Results for crystals of four elements: bulk modulus, elastic constant C13 and elastic constant C33

This table holds calculated bulk modulus, elastic constant C13 and elastic constant C33 for 12 crystals of four elements. The calculations used PET-OMAD-S and were run in UPET 0.3.1.

```
crystal	structure	bulk modulus (GPa)	C13 (GPa)	C33 (GPa)
ZrHfNb2N4	P-6m2	262.4	165	455.7
Ti3Mo3C2O4	P-3m1	256.8	218	413.2
Nb6WAs5C2	P3m1	193.7	147	402.8
MgZr2N3Cl	P4/mmm	161.0	33	393.2
Al6GaBN8	P-42m	208.5	162	294.9
Hf2Ge2SeS	P4mm	122.4	74	212.5
AlGa4P4N	R3m	90.8	49	191.6
SiGePbC	R3m	78.4	41	163.2
Be5CdTe3S3	P3m1	64.8	42	147.2
Ga5InAs5N	P3m1	67.9	38	141.8
Zn6Cd2SeS7	P3m1	68.9	44	130.8
Cd8Te3SeS4	P3m1	49.2	36	80.9
```

The elastic constant C33 and the bulk modulus tend to move together in this set: crystals with a higher elastic constant C33 usually have a higher bulk modulus. Be5CdTe3S3 does not follow this: its elastic constant C33 is higher than that of Zn6Cd2SeS7 (147.2 GPa against 130.8 GPa), yet its bulk modulus is lower (64.8 GPa against 68.9 GPa). The bulk modulus is highest for ZrHfNb2N4 (262.4 GPa) and lowest for Cd8Te3SeS4 (49.2 GPa).